Computed maximum atomic spin moment and mean nearest-neighbour distance for a set of crystals of three elements

For 12 crystals of three elements I computed the maximum atomic spin moment and mean nearest-neighbour distance with PBE in VASP 6.6.1. The table gives the results.

| crystal | max. spin moment of an atom (μB) | mean nearest-neighbour distance (Å) |
|---|---|---|
| Gd3ZnC (Pm-3m) | 6.908 | 2.674 |
| WMoSb2 (P-3m1) | 0.314 | 2.727 |
| TiZnH6 (Imma) | 0.497 | 1.403 |
| Fe4PdRu (Cmmm) | 2.728 | 2.472 |
| YCrO3 (R3c) | 2.640 | 2.032 |
| EuAgO2 (R-3m) | 6.050 | 2.127 |
| MnRh2Ge (Heusler) | 3.696 | 2.631 |
| NbCrO4 (Cmmm) | 2.730 | 1.993 |
| MnFe2Ni (P4mm) | 2.217 | 2.435 |
| Ni2PdPt (P4/mmm) | 0.771 | 2.633 |
| Mn6Ni5Pt (P2/m) | 3.631 | 2.530 |
| Co3Ni2Pd5 (P3m1) | 2.014 | 2.557 |

Of all entries, Gd3ZnC shows the largest maximum atomic spin moment, at 6.908 μB, while the smallest maximum atomic spin moment belongs to WMoSb2, at 0.314 μB. Across these crystals, the mean nearest-neighbour distance shows no clear dependence on the maximum atomic spin moment.